Table of elastic constant C44, shear modulus and maximum zone-centre phonon frequency without LO shift: crystals that contain gallium

The table below lists the elastic constant C44, shear modulus and maximum zone-centre phonon frequency without LO shift of 8 crystals that contain gallium. I calculated all values with PBE in Quantum ESPRESSO 7.5.

| crystal | C44 (GPa) | shear modulus (GPa) | max. phonon at Γ, no LO shift (cm⁻¹) |
|---|---|---|---|
| MgGa4CdO8 (F-43m) | 91.00 | 61.7 | 710 |
| GaNi (CsCl type) | 80.80 | 42.3 | 198 |
| AlGa2P3 (P3m1) | 43.91 | 49.6 | 430 |
| Al3GaS6 (R3) | 37.97 | 45.8 | 385 |
| GaAs (wurtzite) | 32.50 | 39.8 | 253 |
| Ga2Pt (antifluorite) | 26.88 | 21.6 | 161 |
| GaIn2Sb3 (P3m1) | 18.79 | 20.4 | 188 |
| GaInS3 (R32) | 17.54 | 24.4 | 334 |

In most cases, the crystal with the higher maximum zone-centre phonon frequency without LO shift also has the higher shear modulus. The tendency does not hold for GaInS3 and GaNi: although the maximum zone-centre phonon frequency without LO shift of GaInS3 (334 cm⁻¹) is higher than that of GaNi (198 cm⁻¹), the shear modulus of GaInS3 (24.4 GPa) is lower than that of GaNi (42.3 GPa). I find the highest maximum zone-centre phonon frequency without LO shift for MgGa4CdO8 (710 cm⁻¹) and the lowest for Ga2Pt (161 cm⁻¹).